The volume per atom and formation energy in the following table are calculated values. They were obtained with SevenNet-0+D3(BJ) in SevenNet 0.13.0 for 16 crystals of space group Pm.

| crystal | volume per atom (Å³) | formation energy (eV/atom) |
|---|---|---|
| Al5Ga3N8 | 10.799 | -1.20 |
| Hf2SiSnO8 | 11.273 | -2.87 |
| Al4GaInN6 | 11.431 | -1.08 |
| KLaHfTiO6 | 12.995 | -3.29 |
| MgHg3O4 | 16.291 | -0.86 |
| K8SiSn3O12 | 16.771 | -1.90 |
| HfSnSe2S2 | 23.038 | -1.00 |
| Ga3InSe2S2 | 24.598 | -0.62 |
| MgHg3S4 | 25.078 | -0.51 |
| Bi4S4ICl3 | 26.405 | -0.78 |
| CdHg5SeS5 | 26.486 | -0.27 |
| Bi4Sb4Te3Se3S6 | 27.085 | -0.30 |
| CdHg5Se3S3 | 27.636 | -0.26 |
| MgHg3Se4 | 28.687 | -0.42 |
| Bi4S4I3Cl | 28.770 | -0.70 |
| MgHg3Te4 | 34.693 | -0.27 |

The volume per atom ranges from 10.799 Å³ for Al5Ga3N8 to 34.693 Å³ for MgHg3Te4. In most cases, the crystals whose volume per atom is larger are also those whose formation energy is higher. Not every pair fits. Take Bi4S4I3Cl (volume per atom 28.770 Å³, formation energy -0.70 eV/atom) and CdHg5SeS5 (volume per atom 26.486 Å³, formation energy -0.27 eV/atom): Bi4S4I3Cl has the larger volume per atom, yet its formation energy is lower. A close volume per atom does not mean a close formation energy. For Hf2SiSnO8, the volume per atom is 11.273 Å³ and the formation energy -2.87 eV/atom, for Al4GaInN6 the volume per atom is 11.431 Å³ and the formation energy -1.08 eV/atom.